**The band gaps of crystals of three elements, as calculated**

The following table holds calculated values of the band gaps for 10 crystals of three elements. The calculations were done with HSEsol in VASP 6.6.1. Before these calculations, the structures were relaxed with r2SCAN. The mean atomic mass is listed for reference. It follows from the formula and is not a result of the calculations.

```
crystal    structure  mean atomic mass (u)  band gap (eV)
GaBP2            R3m                    36          1.097
AlCuS2         I-42d                    39          3.100
HfSiO4      I4_1/amd                    45          7.132
GaInO3      P6_3/mmc                    47          3.140
Al3In2P5         R3m                    47          1.722
NaLiSe2     P6_3/mmc                    47          1.257
Mg3Cd3As4      P-43m                    71          0.561
NaLiTe2     P6_3/mmc                    71          0.637
Sn8TeSe7        C2/m                   102          0.000
AlIn2Bi3        P3m1                   147          0.000
```

Where the band gap is larger, the mean atomic mass is mostly lower. An exception is seen with GaInO3 and GaBP2: GaInO3 has the larger band gap (3.140 eV against 1.097 eV), yet its mean atomic mass (47 u) is higher than that of GaBP2 (36 u).